Films with (100) faces, computed surface energy, work function and density of states near the Fermi level

For 10 films with (100) faces, surface energy, work function and density of states near the Fermi level were computed. The method was PBE, and the program was SIESTA 5.4.2. The table shows the results.

\begin{tabular}{lrrrrr}
\hline
crystal & crystal structure & film & surface energy (J/m²) & work function (eV) & DOS within 0.2 eV of the Fermi level (states/eV per atom) \\
\hline
WMo(100) & Cmmm & 6.3 Å & 3.774 & 3.3 & 1.23 \\
TiTa2W3(100) & P2/m & 5.6 Å & 3.335 & 3.4 & 1.20 \\
Ti2Mo2CN(100) & Imm2 & 6.3 Å & 2.134 & 3.4 & 1.05 \\
LuMnCoSi2(100) & I-4m2 & 7.7 Å & 2.127 & 3.9 & 0.86 \\
TiSiGe(100) & Fdd2 & 6.2 Å & 1.819 & 3.8 & 0.78 \\
Nb2CN(100) & Imm2 & 4.5 Å & 2.828 & 3.5 & 0.76 \\
TiGa3(100) & I4/mmm & 7.6 Å & 1.452 & 4.1 & 0.76 \\
TiVO4(100) & I-4m2 & 3.8 Å & 0.444 & 4.8 & 0.57 \\
TaRuN(100) & P4/nmm & 7.6 Å & 2.665 & 4.0 & 0.51 \\
PdSe2(100) & Pa-3 & 9.3 Å & 0.233 & 4.9 & 0.42 \\
\hline
\end{tabular}

A larger work function mostly goes with a lower surface energy. TaRuN(100) and TiSiGe(100) break the trend. The work function is larger for TaRuN(100) (4.0 eV) than for TiSiGe(100) (3.8 eV). The surface energy is higher for TaRuN(100) (2.665 J/m²) than for TiSiGe(100) (1.819 J/m²).